For 7 point defects in crystals that contain germanium I calculated maximum atomic spin moment, density of states near the Fermi level, distance to the site's neighbours and change in volume per atom with PBEsol. The runs were done in GPAW, and the results are in the table.

| crystal | crystal structure | defect | max. spin moment of an atom (μB) | DOS within 0.4 eV of the Fermi level (states/eV per atom) | mean distance to neighbours (Å) | change in volume (%) |
|---|---|---|---|---|---|---|
| Cu3Ge | P-6m2 | 16.7% Fe | 2.664 | 0.5 | 2.615 | 0.11 |
| LaCrGe3 | P6_3/mmc | 25% Sr | 1.546 | 0.4 | 3.154 | 0.66 |
| VGe3 | Pm-3n | 12.5% Hf | 1.421 | 0.7 | 2.916 | 1.96 |
| MnAlGe | P4/nmm | 12.5% Mg | 2.039 | 0.5 | 2.690 | 2.76 |
| FeGe | P6/mmm | 16.7% Si | 1.348 | 0.8 | 2.440 | -1.16 |
| GeSn | R-3m | Mn-doped, cell of 28 atoms | 3.159 | 0.2 | 2.522 | -3.88 |
| Fe2GeSn | P-6m2 | 16.7% Ga | 1.578 | 0.8 | 2.609 | -1.68 |

Crystals with a higher density of states near the Fermi level tend to have a smaller maximum atomic spin moment, though not without exceptions. Compare Cu3Ge with 16.7% Fe with LaCrGe3 with 25% Sr: density of states near the Fermi level 0.5 states/eV per atom against 0.4 states/eV per atom, so Cu3Ge with 16.7% Fe has the higher density of states near the Fermi level. Its maximum atomic spin moment, 2.664 μB, is still larger than the 1.546 μB of LaCrGe3 with 25% Sr. The maximum atomic spin moment of Mn-doped GeSn is the largest in the set (3.159 μB), and that of FeGe with 16.7% Si is the smallest (1.348 μB).